# Poisson's ratios of crystals that contain indium

Collected here are 11 crystals that contain indium together with their Poisson's ratios, as calculated in VASP 6.6.1 with PBE+D3(BJ). The mean atomic mass needs no calculation of the crystal, since it follows from the formula alone.

| crystal | structure | Poisson's ratio | mean atomic mass (u) |
|---|---|---|---|
| AlInO3 | R3m | 0.2999 | 38 |
| InAgCl4 | C2/m | 0.3065 | 61 |
| InS | R3m | 0.2590 | 73 |
| InS | P-6m2 | 0.2636 | 73 |
| In4SeS3 | P3m1 | 0.2718 | 79 |
| GaIn3Se2S2 | P3m1 | 0.2659 | 80 |
| In2SeS | R3m | 0.2696 | 85 |
| In2SeS | P2_1/m | 0.2678 | 85 |
| Ga3InTe2Se2 | P3m1 | 0.2439 | 92 |
| GaIn3TeSe3 | P3m1 | 0.2697 | 97 |
| InSbTe2Se | R3m | 0.3647 | 114 |

In this table, the Poisson's ratio and the mean atomic mass show no clear relation to each other. The highest Poisson's ratio belongs to InSbTe2Se (0.3647) and the lowest to Ga3InTe2Se2 (0.2439). The 6 crystals that contain sulfur have a mean Poisson's ratio of 0.2663, against 0.2969 for the others.